Quantum ESPRESSO was used with PBE to calculate the work function, mean nearest-neighbour distance and density of states near the Fermi level of the 11 films that contain silver tabulated below.

\begin{tabular}{lrrrrr}
\hline
crystal & crystal structure & film & work function (eV) & mean nearest-neighbour distance (Å) & DOS within 0.2 eV of the Fermi level (states/eV per atom) \\
\hline
CuAgS2(010) & P2\_1/c & 7.2 Å & 5.2 & 2.2696 & 0.6 \\
AlAg(100) & P2/m & 8.6 Å & 4.1 & 2.6779 & 0.4 \\
LiAg(110) & CsCl type & 13.5 Å & 3.5 & 2.7236 & 0.3 \\
CuAgAu2(101) & – & 10 Å, Cu at the surface & 4.9 & 2.7228 & 0.3 \\
AgAu(11-20) & WC type & 8.7 Å & 4.6 & 2.8198 & 0.4 \\
Zr2Ag(001) & I4/mmm & 18.2 Å & 3.7 & 3.0173 & 1.1 \\
AgW2(010) & Fmmm & 11.1 Å & 4.7 & 2.6945 & 0.7 \\
LiGaAgPTe(110) & – & 10 Å, Ag at the surface & 4.7 & 2.5564 & 0.3 \\
LaCuAg(11-20) & P-6m2 & 4.6 Å & 3.7 & 2.8302 & 1.1 \\
In3Ag2(10-10) & P-3m1 & 8.3 Å & 4.0 & 2.8624 & 0.4 \\
Y3CuAg(100) & – & 8 Å, Cu at the surface & 3.3 & 2.8902 & 1.4 \\
\hline
\end{tabular}

At 3.0173 Å, the mean nearest-neighbour distance of Zr2Ag(001) is the largest in the table, whereas that of CuAgS2(010), at 2.2696 Å, is the smallest. On the whole, work function and mean nearest-neighbour distance move in opposite directions: where the work function is larger, the mean nearest-neighbour distance tends to be smaller. The trend does not hold for In3Ag2(10-10) and LiAg(110). Although In3Ag2(10-10) has the larger work function of the two (4.0 eV versus 3.5 eV), its mean nearest-neighbour distance of 2.8624 Å is larger than that of LiAg(110) (2.7236 Å).